This table holds calculated bulk modulus, volume per atom and Young's modulus for 15 crystals of two elements. The calculations used MACE-MPA-0+D3(BJ) as implemented in MACE 0.3.16.

| crystal | bulk modulus (GPa) | volume per atom (Å³) | Young's modulus (GPa) |
|---|---|---|---|
| HgI2 (P4_2/nmc) | 9 | 40.51 | 8.19 |
| Sb2Te3 (Pnma) | 24 | 32.44 | 24.78 |
| ThS3 (P2_1/m) | 45 | 24.34 | 49.03 |
| GaSb (zinc blende) | 54 | 28.72 | 66.21 |
| AlSb (zinc blende) | 62 | 28.93 | 67.09 |
| MgTe (rock salt) | 47 | 25.39 | 67.62 |
| ZnTe (P6_222) | 59 | 25.40 | 69.79 |
| ZnO (P4_2/mnm) | 118 | 12.73 | 70.63 |
| Mg2Si (antifluorite) | 56 | 20.26 | 88.27 |
| BaO (rock salt) | 69 | 21.29 | 92.26 |
| SiO2 (P3_121) | 38 | 12.65 | 92.96 |
| Sn3N4 (P6_3/m) | 139 | 16.78 | 99.85 |
| CaS (rock salt) | 60 | 22.49 | 100.48 |
| ZrO2 (P4_2/nmc) | 190 | 11.53 | 143.49 |
| RuAs2 (Pnnm) | 185 | 16.59 | 283.28 |

ZrO2 has the highest bulk modulus in the table (190 GPa), and HgI2 has the lowest bulk modulus (9 GPa). Where the Young's modulus is higher, the bulk modulus is usually higher too.

SiO2 has a higher Young's modulus than AlSb (92.96 GPa against 67.09 GPa). Its bulk modulus is nevertheless lower: 38 GPa against 62 GPa. Sn3N4 (99.85 GPa) and CaS (100.48 GPa) match in Young's modulus. Their bulk modulus differs: 139 GPa for Sn3N4, 60 GPa for CaS.